# Volume per atom and bulk modulus in crystals that contain fluorine

This table gives calculated volume per atom and bulk modulus of 8 crystals that contain fluorine. The calculations were done with r2SCAN in VASP 6.6.1.

| crystal | volume per atom (Å³) | bulk modulus (GPa) |
|---|---|---|
| HfVF6 (Fm-3m) | 16.6 | 87.1 |
| CsF (rock salt) | 27.2 | 26.4 |
| K3SF (Pm-3m) | 25.3 | 28.1 |
| CaCd3F8 (Pm-3m) | 13.2 | 107.9 |
| LaCN2F (Cmcm) | 13.2 | 106.0 |
| RbF (rock salt) | 22.4 | 30.8 |
| KF (rock salt) | 18.8 | 36.3 |
| LiF (rock salt) | 7.9 | 90.1 |

CaCd3F8 and CsF mark the two ends of the range in bulk modulus, with 107.9 GPa and 26.4 GPa. For most crystals, the larger the volume per atom, the lower the bulk modulus. Compare CaCd3F8 and LiF. With 13.2 Å³, the volume per atom of CaCd3F8 is larger than the 7.9 Å³ of LiF, yet its bulk modulus, 107.9 GPa, is higher than 90.1 GPa. Down the group, the bulk modulus decreases steadily: KF 36.3 GPa, RbF 30.8 GPa, CsF 26.4 GPa.